**Values of volume per atom, density and minimum direct gap calculated for crystals of space group R-3m that contain oxygen**

The 12 crystals of space group R-3m that contain oxygen in the table were treated with optB88-vdW in SIESTA, and their volume per atom, density and minimum direct gap are given as calculated. The mean atomic mass is independent of the calculations, being determined by the formula.

```
crystal  volume per atom (Å³)  density (g/cm³)  minimum direct gap (eV)  mean atomic mass (u)
Mg3ZnO4                   9.7            4.309                    3.338                    25
MgZnO2                    9.8            5.139                    2.896                    30
GaAgO2                   12.6            6.931                    1.557                    52
RbScO2                   14.8            4.554                    3.664                    41
ScSiO                    14.9            3.315                    0.985                    30
BeAu4O6                  15.0            9.005                    0.373                    81
LuSiO                    16.5            7.340                    1.178                    73
RbTlO2                   17.5            7.648                    0.959                    80
Bi2SO2                   19.7            8.110                    1.602                    96
RbLaO2                   19.8            5.364                    3.470                    64
LaSiO                    20.5            4.936                    0.801                    61
Bi2SeO2                  20.6            8.512                    1.377                   106
```

BeAu4O6 has the highest density in the table, at 9.005 g/cm³, and ScSiO the lowest, at 3.315 g/cm³. Ordered by density, the crystals fall roughly into the same order of mean atomic mass. Compared with RbScO2, MgZnO2 has a higher density (5.139 g/cm³ against 4.554 g/cm³) but a lower mean atomic mass (30 u against 41 u), contrary to the trend. Although the atoms of RbScO2 are heavier than those of MgZnO2, RbScO2 is the less dense crystal. Density is mean atomic mass over volume per atom, and the volume per atom of RbScO2, 14.8 Å³, exceeds that of MgZnO2, 9.8 Å³, enough to outweigh the greater mass.